This table reports calculated band gap, density and formation energy for 10 crystals of space group R3m that contain selenium. The calculations were made with r2SCAN in VASP.

| crystal | band gap (eV) | density (g/cm³) | formation energy (eV/atom) |
|---|---|---|---|
| Mg5Se2S3 | 3.407 | 2.60 | -1.574 |
| Mg4CdSe5 | 2.264 | 3.75 | -1.324 |
| Mg3Cd2Se2S3 | 2.382 | 3.65 | -1.248 |
| Zn2SeS | 2.040 | 4.76 | -0.902 |
| ZnCdTeSe | 1.178 | 5.56 | -0.671 |
| Zn4CdTe4Se | 0.814 | 5.59 | -0.584 |
| Sn2Pb3Se4S | 0.221 | 7.15 | -0.565 |
| CuGeAsSe | 0.000 | 5.53 | -0.199 |
| CuGeSbSe | 0.000 | 5.72 | -0.131 |
| CuGeBiSe | 0.000 | 6.83 | -0.052 |

The table shows a general trend of lower formation energies in crystals with larger band gaps. Compared with Mg4CdSe5, Mg3Cd2Se2S3 has a larger band gap, 2.382 eV against 2.264 eV. Its formation energy, however, is higher: -1.248 eV/atom for Mg3Cd2Se2S3 and -1.324 eV/atom for Mg4CdSe5. The mean band gap is 2.684 eV for the 3 crystals that contain magnesium and 0.608 eV for the others.